The following table summarizes the density of states near the Fermi level and density calculated for 9 crystals of space group P-3m1, where every calculation used PBE in CP2K.

| crystal | DOS within 0.2 eV of the Fermi level (states/eV per atom) | density (g/cm³) |
|---|---|---|
| SrAl2Ge2 | 0.116 | 3.99 |
| LaAl2Ge2 | 0.353 | 4.87 |
| Ni2RuSi6 | 0.270 | 5.09 |
| Nb4Al2CN | 0.412 | 6.45 |
| Al2CuAu | 0.388 | 7.64 |
| CuAgSn2 | 0.365 | 7.67 |
| BaSrPt2As2 | 0.691 | 8.22 |
| TaAl | 0.597 | 9.98 |
| PdPtSn2 | 0.441 | 10.53 |

A higher density of states near the Fermi level is mostly found in crystals whose density is also higher. For CuAgSn2 and Nb4Al2CN the tendency does not hold. With 7.67 g/cm³, the density of CuAgSn2 is higher than the 6.45 g/cm³ of Nb4Al2CN, yet its density of states near the Fermi level, 0.365 states/eV per atom, is lower than 0.412 states/eV per atom.